This report covers 11 crystals of space group I-4. Their maximum zone-centre phonon frequency without LO shift, lattice parameter c and minimum direct gap were obtained from LDA calculations carried out with the unnamed plane-wave code.

| crystal | max. phonon at Γ, no LO shift (cm⁻¹) | c (Å) | minimum direct gap (eV) |
|---|---|---|---|
| ScPO4 | 1101.43 | 7.98 | 5.2 |
| ZrSi5N8 | 979.83 | 6.53 | 3.4 |
| HfSi5N8 | 973.73 | 6.54 | 3.5 |
| Si5GeN8 | 951.14 | 6.50 | 3.9 |
| TiSi5N8 | 938.22 | 6.50 | 2.7 |
| Hf5GeN8 | 793.82 | 6.50 | 1.6 |
| GeSn5N8 | 758.18 | 7.17 | 0.5 |
| Al2GaInN4 | 720.78 | 8.98 | 2.3 |
| InPS4 | 545.33 | 8.91 | 2.3 |
| BiPS4 | 528.39 | 6.83 | 1.2 |
| TiSnS4 | 431.29 | 10.18 | 1.1 |

The minimum direct gap and the maximum zone-centre phonon frequency without LO shift broadly move together here. Where the minimum direct gap is larger, the maximum zone-centre phonon frequency without LO shift is mostly higher too. An example that breaks the trend is Si5GeN8, which has a larger minimum direct gap than ZrSi5N8 (3.9 eV and 3.4 eV) but a maximum zone-centre phonon frequency without LO shift that is lower (951.14 cm⁻¹ and 979.83 cm⁻¹).

We see the same kind of deviation for InPS4 relative to GeSn5N8. Its minimum direct gap is larger (2.3 eV, compared with 0.5 eV for GeSn5N8), and still its maximum zone-centre phonon frequency without LO shift is lower, at 545.33 cm⁻¹ as opposed to 758.18 cm⁻¹. The 3 crystals that contain sulfur have a mean maximum zone-centre phonon frequency without LO shift of 501.67 cm⁻¹, the others one of 902.14 cm⁻¹.